## Films with (010) faces and their calculated work function, density of states near the Fermi level and surface energy

In this exercise we examine 6 films with (010) faces. The table reports their work function, density of states near the Fermi level and surface energy, each calculated with PBE as implemented in VASP 6.6.1.

| crystal | crystal structure | film | work function (eV) | DOS within 0.2 eV of the Fermi level (states/eV per atom) | surface energy (J/m²) |
|---|---|---|---|---|---|
| Hf2TaNbC4(010) | C2/m | 8.1 Å | 3.67 | 0.281 | 3.32 |
| CaSb2(010) | P2_1/m | 8.6 Å | 3.78 | 0.486 | 0.46 |
| ZrTiC2(010) | Pmmn | 9.1 Å | 4.14 | 0.180 | 1.51 |
| In2Ir(010) | Fddd | 7.5 Å | 4.29 | 0.654 | 0.94 |
| WMoSi2Ge2(010) | Amm2 | 7.0 Å | 4.32 | 0.693 | 1.88 |
| In2Ni3Sb2(010) | Cm | 6.1 Å | 4.43 | 0.611 | 0.90 |

A general tendency may be observed here: the higher the density of states near the Fermi level, the larger, as a rule, the work function. One exception is Hf2TaNbC4(010). Its density of states near the Fermi level of 0.281 states/eV per atom exceeds the 0.180 states/eV per atom of ZrTiC2(010), while its work function, at 3.67 eV, is smaller than that of ZrTiC2(010), at 4.14 eV. Among these crystals, In2Ni3Sb2(010) has the largest work function and Hf2TaNbC4(010) the smallest.